This table contains 7 films that contain sulfur together with their minimum direct gap, ionisation energy and mean nearest-neighbour distance, each calculated with PBE+D3(BJ) as implemented in CP2K.

| crystal | crystal structure | film | minimum direct gap (eV) | ionisation energy (eV) | mean nearest-neighbour distance (Å) |
|---|---|---|---|---|---|
| SrS(001) | rock salt | 9.0 Å | 2.942 | 4.5 | 2.988 |
| Zn3SO2(100) | Imm2 | 3.5 Å | 2.665 | 6.2 | 1.959 |
| CsGaS2(100) | C2/c | 10.7 Å | 2.442 | 4.9 | 2.582 |
| AlAgSeS(010) | Cc | 8.3 Å | 1.968 | 5.8 | 2.358 |
| ZnCdSeS(11-20) | R3m | 8.1 Å | 1.770 | 5.9 | 2.388 |
| CdS(10-10) | wurtzite | 14.3 Å | 1.373 | 5.9 | 2.514 |
| ZnCdTeS(110) | – | 9 Å, S at the surface | 1.070 | 5.4 | 2.471 |

The highest ionisation energy in the table is found for Zn3SO2(100), with 6.2 eV. The lowest ionisation energy is that of SrS(001), with 4.5 eV. A larger mean nearest-neighbour distance is mostly accompanied by a lower ionisation energy in this table. Although the mean nearest-neighbour distance of CdS(10-10) (2.514 Å) is larger than that of AlAgSeS(010) (2.358 Å), the ionisation energy of CdS(10-10) (5.9 eV) is higher than that of AlAgSeS(010) (5.8 eV). For the 3 crystals that contain zinc, the mean ionisation energy is 5.8 eV. For the remaining crystals it is 5.3 eV.